**Films that contain tin: surface energy, work function and mean nearest-neighbour distance**

This table covers 11 films that contain tin. For each one it gives the surface energy, work function and mean nearest-neighbour distance. We calculated these with r2SCAN, using the unnamed code.

| crystal | crystal structure | film | surface energy (J/m²) | work function (eV) | mean nearest-neighbour distance (Å) |
|---|---|---|---|---|---|
| ThPdSn(110) | half-Heusler | 11.9 Å | 1.43 | 3.502 | 2.8298 |
| Si3Ge6SnPb2(10-10) | P31m | 18.7 Å | 0.62 | 4.126 | 2.5000 |
| VSn2(010) | Fddd | 4.7 Å | 0.96 | 4.127 | 2.5827 |
| NiAuSn8(010) | C222 | 17.5 Å | 0.40 | 4.181 | 2.7012 |
| ZrPtSn(110) | half-Heusler | 11.3 Å | 1.92 | 4.208 | 2.6976 |
| AuSn(10-10) | NiAs type | 15.0 Å | 0.61 | 4.309 | 2.8121 |
| Cu3AuSn4(10-10) | P-3m1 | 3.6 Å | 0.65 | 4.455 | 2.5828 |
| Nb2VSn(010) | Ama2 | 7.3 Å | 2.15 | 4.522 | 2.5624 |
| CaRu4Sn6(001) | I-42m | 4.9 Å | 1.42 | 4.531 | 2.7734 |
| Cu2AgSn(001) | Cmcm | 6.6 Å | 0.94 | 4.560 | 2.6824 |
| SiSn2Pb(010) | P2_1/m | 6.7 Å | 0.65 | 4.623 | 2.7010 |

- The mean nearest-neighbour distance is largest for ThPdSn(110), at 2.8298 Å. It is smallest for Si3Ge6SnPb2(10-10), at 2.5000 Å.
- The mean nearest-neighbour distance does not tell us much about the surface energy in this table. There is no clear pattern.
- The mean nearest-neighbour distance of NiAuSn8(010) (2.7012 Å) is close to that of ZrPtSn(110) (2.6976 Å). The surface energy is not close, though. It is 0.40 J/m² for NiAuSn8(010) and 1.92 J/m² for ZrPtSn(110).